Calculated work function and density of states near the Fermi level for films that contain carbon

The table below gives the work function and density of states near the Fermi level of 13 films that contain carbon, as calculated with LDA in CP2K 2026.2. Before these calculations, the structures were relaxed with r2SCAN.

```
crystal             crystal structure   film  work function (eV)  DOS within 0.2 eV of the Fermi level (states/eV per atom)
Si4C(11-20)                       R3m  5.2 Å               4.846                                                      0.167
ZrC(001)                    rock salt  7.0 Å               4.257                                                      0.194
ZrTiC2(11-20)                    R-3m  6.4 Å               3.626                                                      0.212
ScGa3C3(11-20)                  P-6m2  5.1 Å               4.125                                                      0.230
Sc2CO(10-10)                     R-3m  4.6 Å               4.011                                                      0.349
YC2(100)                       I4/mmm  7.2 Å               3.685                                                      0.355
Si3Ge3Sn2C2(11-20)                R3m  5.6 Å               4.821                                                      0.372
ScBC(11-20)                  P6_3/mmc  7.3 Å               3.726                                                      0.451
ZrVC2(11-20)                     R-3m  9.3 Å               3.745                                                      0.489
Si3C(11-20)                      P3m1  5.1 Å               5.266                                                      0.508
YNi2B2C(100)                   I4/mmm  7.0 Å               4.318                                                      0.509
Mo2SiC(100)                    Pmn2_1  7.5 Å               4.779                                                      0.766
Sc3CoC4(100)                     Immm  5.1 Å               3.991                                                      0.931
```

When the crystals are compared by density of states near the Fermi level and by work function, no clear connection between the two is found.